### The basal-plane Drude plasma energy, Fermi velocity and mean nearest-neighbour distance of crystals of space group P6/mmm as calculated

The table below lists the basal-plane Drude plasma energy, Fermi velocity and mean nearest-neighbour distance of 11 crystals of space group P6/mmm, as I calculated them with PBEsol in the unnamed code. Unlike the other columns, the mean atomic mass comes from the formula, not from the calculations.

\begin{tabular}{lrrrr}
\hline
crystal & mean atomic mass (u) & basal-plane Drude plasma energy (eV) & mean Fermi velocity (×10⁵ m/s) & mean nearest-neighbour distance (Å) \\
\hline
VGa2 & 63 & 3.4 & 2.812 & 2.54 \\
Hf & 178 & 4.2 & 3.654 & 2.91 \\
LaPd2 & 117 & 4.2 & 4.149 & 2.79 \\
SrGa2 & 76 & 4.3 & 5.289 & 2.79 \\
Cu2Mo & 74 & 4.4 & 2.933 & 2.44 \\
W & 184 & 5.6 & 3.796 & 2.58 \\
SrGe2 & 78 & 5.9 & 7.131 & 2.83 \\
ScC2 & 23 & 6.9 & 6.533 & 1.88 \\
MgB2 & 15 & 7.3 & 8.490 & 2.01 \\
NbP2 & 52 & 8.6 & 6.393 & 2.52 \\
ZrP2 & 51 & 8.7 & 7.112 & 2.53 \\
\hline
\end{tabular}

Crystals with a higher Fermi velocity mostly have a higher basal-plane Drude plasma energy as well. The tendency does not hold for SrGe2 and NbP2. The Fermi velocity of SrGe2 is higher (7.131 ×10⁵ m/s against 6.393 ×10⁵ m/s), but its basal-plane Drude plasma energy (5.9 eV) is lower than that of NbP2 (8.6 eV). The tendency likewise fails for LaPd2 and Cu2Mo. With 4.149 ×10⁵ m/s, LaPd2 has the higher Fermi velocity of the two (Cu2Mo: 2.933 ×10⁵ m/s), and still its basal-plane Drude plasma energy of 4.2 eV is lower than the 4.4 eV of Cu2Mo.